The table below collects the densities of states near the Fermi level for 8 crystals of space group P-3m1, computed with r2SCAN+D3(BJ) in GPAW. For the structures, we used ones already relaxed with r2SCAN, a separate method from the one used here. Mean atomic mass is different: there is no calculation behind it, just the chemical formula.

```
crystal  mean atomic mass (u)  DOS within 0.2 eV of the Fermi level (states/eV per atom)
AlInAs2                 72.91                                                      0.323
Cd3P2                   79.84                                                      0.112
GaAlAs2                 61.64                                                      0.321
AlBAs2                  46.91                                                      0.332
Zn3P2                   51.62                                                      0.148
Ga3AsP2                 57.67                                                      0.413
In3AsP2                 80.22                                                      0.449
Al3AsP2                 36.30                                                      0.251
```

Of all the crystals here, In3AsP2 gives the highest density of states near the Fermi level, 0.449 states/eV per atom, and Cd3P2 the lowest density of states near the Fermi level, 0.112 states/eV per atom. Knowing the mean atomic mass of one of these crystals wouldn't let us guess its density of states near the Fermi level with any confidence. Here is a group trend. Moving one element down its column of the periodic table, the density of states near the Fermi level grows each time: Al3AsP2 0.251 states/eV per atom, Ga3AsP2 0.413 states/eV per atom, In3AsP2 0.449 states/eV per atom.